Worked example: the mean nearest-neighbour distance, density of states near the Fermi level and work function of films that contain copper

For 9 films that contain copper, the mean nearest-neighbour distance, density of states near the Fermi level and work function were computed with LDA. The program used was GPAW. The table summarises the results.

\begin{tabular}{lrrrrr}
\hline
crystal & crystal structure & film & mean nearest-neighbour distance (Å) & DOS within 0.2 eV of the Fermi level (states/eV per atom) & work function (eV) \\
\hline
TiCu(110) & P4/mmm & 7.4 Å & 2.5572 & 1.5 & 4.111 \\
Hf2Cu(110) & I4/mmm & 4.4 Å & 2.5490 & 1.3 & 4.237 \\
Al2CuAg(110) & P4mm & 6.0 Å & 2.5951 & 0.4 & 4.598 \\
Be3Cu(001) & C2/m & 19.3 Å & 2.1772 & 0.2 & 4.627 \\
ZnCu(11-20) & R-3m & 6.5 Å & 2.4661 & 0.4 & 4.660 \\
Ga2Cu(001) & P4/mmm & 5.8 Å & 2.5897 & 0.5 & 4.691 \\
CuSe2(001) & Pa-3 & 12.0 Å & 2.3890 & 0.6 & 5.171 \\
CuS2(001) & Pa-3 & 8.6 Å & 2.1357 & 0.5 & 5.375 \\
CuO(10-10) & wurtzite & 8.1 Å & 1.8529 & 1.1 & 6.080 \\
\hline
\end{tabular}

- The mean nearest-neighbour distance ranges from 1.8529 Å for CuO(10-10) to 2.5951 Å for Al2CuAg(110).
- Broadly speaking, the work function decreases as the mean nearest-neighbour distance increases in this set, so that a larger mean nearest-neighbour distance generally means a smaller work function.
- Not every crystal fits this picture. For Al2CuAg(110) the mean nearest-neighbour distance is 2.5951 Å, which is larger than the 2.5572 Å of TiCu(110), but for TiCu(110) the work function is 4.111 eV, and that of Al2CuAg(110), 4.598 eV, is larger.